Listed here are 7 films that contain nickel with their work function and density of states near the Fermi level, all calculated at the RPBE level using Quantum ESPRESSO. Relaxation of the structures had been done with PBE ahead of these runs.

| crystal | crystal structure | film | work function (eV) | DOS within 0.2 eV of the Fermi level (states/eV per atom) |
|---|---|---|---|---|
| MnNi3(111) | Cu3Au type | 6.2 Å | 4.61 | 1.18 |
| Al4Ni3(001) | C2/m | 13.7 Å | 4.28 | 0.55 |
| HfTiNi2Si4(100) | – | 8 Å, Hf at the surface | 3.96 | 0.39 |
| TiNiSi2(100) | – | 8 Å, Ti at the surface | 4.20 | 0.47 |
| Ni2SiGe(100) | Pmn2_1 | 3.4 Å | 4.50 | 0.69 |
| ZrTiNi2Si4(100) | – | 8 Å, Zr at the surface | 3.83 | 0.39 |
| Hf2NiRu(110) | P4/mmm | 9.1 Å | 4.01 | 0.83 |

MnNi3(111) has the largest work function in the table (4.61 eV), and ZrTiNi2Si4(100) the smallest work function (3.83 eV). Crystals with a larger work function tend to have a higher density of states near the Fermi level as well. One exception is Al4Ni3(001), whose work function of 4.28 eV is larger than the 4.01 eV of Hf2NiRu(110), whilst its density of states near the Fermi level, 0.55 states/eV per atom, is lower than 0.83 states/eV per atom. The mean work function is 4.00 eV for the 3 crystals that contain titanium and 4.35 eV for the others.